Here I collect 6 crystals that contain zirconium and give their Poisson's ratio and volume per atom, each calculated with PET-OMat-S using UPET.

| crystal | structure | Poisson's ratio | volume per atom (Å³) |
|---|---|---|---|
| Zr2Hf3C5 | C2/m | 0.21 | 12.7 |
| Zr3HfC2N2 | Pmm2 | 0.23 | 12.5 |
| ZrTi5N6 | C2/m | 0.26 | 10.1 |
| ZrCu2Si2 | I4/mmm | 0.29 | 14.5 |
| Zr3VN | Cmcm | 0.32 | 17.1 |
| Zr2HfO6 | C2 | 0.35 | 25.3 |

As a tendency, the Poisson's ratio and the volume per atom rise together in this table. Compare ZrTi5N6 with Zr2Hf3C5. Although ZrTi5N6 has the higher Poisson's ratio, 0.26 against 0.21, its volume per atom of 10.1 Å³ is smaller than that of Zr2Hf3C5, 12.7 Å³. I find the highest Poisson's ratio for Zr2HfO6, 0.35, and the lowest for Zr2Hf3C5, 0.21.